**The density, volume per atom and isotopically pure lattice thermal conductivity at 300 K of crystals that contain gallium**

For a first look at crystals that contain gallium, the table shows the density, volume per atom and isotopically pure lattice thermal conductivity at 300 K of 13 of them, as calculated with PET-OMat-S in UPET. One column is different from the rest: the mean atomic mass follows from the formula and is not a calculated result.

```
crystal     structure  density (g/cm³)  volume per atom (Å³)  mean atomic mass (u)  lattice thermal conductivity at 300 K, single isotopes (W/(m K))
Al2GaP2N           Cm             3.27                16.889                    33                                                             29.92
GaBAs2          P-4m2             5.17                18.512                    58                                                             46.39
GaBAs2            R3m             5.12                18.678                    58                                                             33.11
Al2Ga3P5         Imm2             3.33                20.870                    42                                                             36.40
Ga3InP4         P-4m2             4.19                22.183                    56                                                             43.67
Ga3SbP2          Imm2             4.61                23.578                    65                                                             25.61
Al2Ga3As5        Imm2             4.47                23.702                    64                                                             25.63
Al2Ga3As5         R3m             4.47                23.705                    64                                                             28.76
GaIn3P4          P3m1             4.46                25.057                    67                                                             34.53
AlGaSbP          P3m1             4.10                25.266                    62                                                             21.07
Ga2S3          I4_1md             3.09                25.364                    47                                                              4.56
Al3GaSb4         P3m1             4.38                30.195                    80                                                             22.43
AlGa2InSb4       Amm2             5.03                31.676                    96                                                             11.55
```

The volume per atom and the isotopically pure lattice thermal conductivity at 300 K tend to move in opposite directions: where the volume per atom is larger, the isotopically pure lattice thermal conductivity at 300 K is mostly lower. Here is one case that does not fit: the volume per atom is 22.183 Å³ for Ga3InP4 and 16.889 Å³ for Al2GaP2N, while the isotopically pure lattice thermal conductivity at 300 K is 43.67 W/(m K) for Ga3InP4 and 29.92 W/(m K) for Al2GaP2N, so Ga3InP4 has the higher isotopically pure lattice thermal conductivity at 300 K of the two.

Likewise, GaIn3P4 has a larger volume per atom than Ga3SbP2 (25.057 Å³ and 23.578 Å³), and still its isotopically pure lattice thermal conductivity at 300 K (34.53 W/(m K)) is higher than that of Ga3SbP2 (25.61 W/(m K)). The volume per atom is almost equal for GaIn3P4 (25.057 Å³) and Ga2S3 (25.364 Å³). Their isotopically pure lattice thermal conductivity at 300 K, however, differs clearly, with 34.53 W/(m K) for GaIn3P4 and 4.56 W/(m K) for Ga2S3.